### Crystals that contain scandium compared by Debye temperature and mean nearest-neighbour distance

For 12 crystals that contain scandium, the Debye temperature and mean nearest-neighbour distance below were calculated with PET-OMAD-S in UPET.

| crystal | structure | elastic Debye temperature (K) | mean nearest-neighbour distance (Å) |
|---|---|---|---|
| ScHfB4 | Pmmm | 785.98 | 2.034 |
| ScAsO4 | I4_1/amd | 587.70 | 1.791 |
| YScInN3 | I4mm | 575.22 | 2.257 |
| ScNbO4 | P2/c | 523.54 | 1.942 |
| YSc3S4 | Pm-3m | 453.07 | 2.620 |
| ScTi7 | P-6m2 | 374.38 | 2.857 |
| Sc3RhRu2 | P-3m1 | 369.94 | 2.738 |
| Sc4CuRu3 | Im-3m | 361.77 | 2.748 |
| Sc4Sb3As | Pm-3m | 307.40 | 2.859 |
| MgSc2AlAg4 | P4/nmm | 271.19 | 2.826 |
| Sc2AlIn5 | I4/mmm | 253.89 | 3.100 |
| CsScSe2 | R-3m | 246.16 | 2.914 |

As a tendency, the Debye temperature is lower where the mean nearest-neighbour distance is larger. Compare ScTi7 and Sc4CuRu3: ScTi7 has the larger mean nearest-neighbour distance (2.857 Å, 2.748 Å), but the higher Debye temperature (374.38 K, 361.77 K). At 785.98 K, the Debye temperature of ScHfB4 is the highest. At 246.16 K, that of CsScSe2 is the lowest.